## Crystals of two elements, calculated formation energy, mean nearest-neighbour distance and density

The table below lists the formation energy, mean nearest-neighbour distance and density of 15 crystals of two elements, calculated with SevenNet-l3i5 in SevenNet 0.13.0. The mean atomic mass column was taken from the formula, not from the calculations.

| crystal | structure | formation energy (eV/atom) | mean nearest-neighbour distance (Å) | density (g/cm³) | mean atomic mass (u) |
|---|---|---|---|---|---|
| WMo2 | Fmmm | −0.02 | 2.740 | 12.988 | 125 |
| ScAu2 | I4/mmm | −0.82 | 2.865 | 12.911 | 146 |
| CoRu | P3m1 | 0.11 | 2.537 | 10.564 | 80 |
| PtSb2 | P-3m1 | −0.40 | 2.713 | 9.429 | 146 |
| Co6Cu | R-3m | 0.01 | 2.477 | 8.943 | 60 |
| CdO | rock salt | −1.02 | 2.393 | 7.778 | 64 |
| GeSn | F222 | 0.16 | 2.826 | 6.621 | 96 |
| LaTe | rock salt | −1.60 | 3.246 | 6.470 | 133 |
| PbS2 | I4/mcm | −0.30 | 2.429 | 6.190 | 90 |
| RuS2 | Pa-3 | −0.54 | 2.261 | 6.069 | 55 |
| MoP4 | C2/c | −0.37 | 2.249 | 4.450 | 44 |
| MgF2 | rutile | −3.57 | 2.011 | 3.052 | 21 |
| SiC | P4_2/mnm | −0.22 | 1.874 | 3.026 | 20 |
| Mg11Co2 | I-43m | 0.05 | 2.792 | 2.523 | 30 |
| Mg3P2 | P-3m1 | −0.63 | 2.581 | 2.288 | 27 |

The mean nearest-neighbour distance was largest for LaTe (3.246 Å) and smallest for SiC (1.874 Å). Crystals with a larger mean nearest-neighbour distance generally had a higher mean atomic mass as well. The trend did not hold for Mg11Co2 compared with PbS2. Although Mg11Co2 had the larger mean nearest-neighbour distance (2.792 Å versus 2.429 Å), its mean atomic mass (30 u) was lower than that of PbS2 (90 u).